## Table of maximum atomic spin moment and gap between filled and empty levels for point defects in crystals that contain scandium

We calculated the maximum atomic spin moment and gap between filled and empty levels of 15 point defects in crystals that contain scandium with LDA. The runs were done in VASP 6.6.1. The table shows the results. Before these calculations, the structures were relaxed with r2SCAN.

```
crystal     crystal structure                                     defect  max. spin moment of an atom (μB)  gap between filled and empty levels (eV)
MgSc2GeO6              P2_1/c                  P-doped, cell of 40 atoms                             0.314                                      0.49
ScInSi2O7                  C2          Sc interstitial, cell of 34 atoms                             0.401                                      0.31
Sc2AlInO6                  R3               In vacancy, cell of 39 atoms                             0.450                                      0.27
ScAl2N3                    Cm           F interstitial, cell of 37 atoms                             0.332                                      0.26
ScBiSO2                 P-6m2                  N-doped, cell of 30 atoms                             0.480                                      0.20
YScSiO5                    C2                 Cl-doped, cell of 32 atoms                             0.347                                      0.15
ScInN2                 Pmn2_1                  C-doped, cell of 32 atoms                             0.332                                      0.13
YScTa2O8                   P2           H interstitial, cell of 25 atoms                             0.290                                      0.07
Sc3Al4GaN8                 Cm  N vacancy (site 4 of 8), cell of 31 atoms                             0.172                                      0.05
YScSi2O7                   C2                 Ga-doped, cell of 33 atoms                             0.423                                      0.03
LuScB2O6                  R-3               Lu vacancy, cell of 39 atoms                             0.255                                      0.00
ScAsO4               I4_1/amd                                   16.7% Si                             0.155                                      0.00
ScAl2InS6                  R3                 Hg-doped, cell of 40 atoms                             0.083                                      0.00
ScTaO4                   P2/c                                     25% Hf                             0.105                                      0.00
ScNbO4                   P2/c                 Ca-doped, cell of 24 atoms                             0.074                                      0.00
```

The gap between filled and empty levels and the maximum atomic spin moment tend to rise together. A larger gap between filled and empty levels mostly goes with a larger maximum atomic spin moment. One exception is P-doped MgSc2GeO6. It has a larger gap between filled and empty levels than Ga-doped YScSi2O7 (0.49 eV against 0.03 eV), but a smaller maximum atomic spin moment (0.314 μB against 0.423 μB).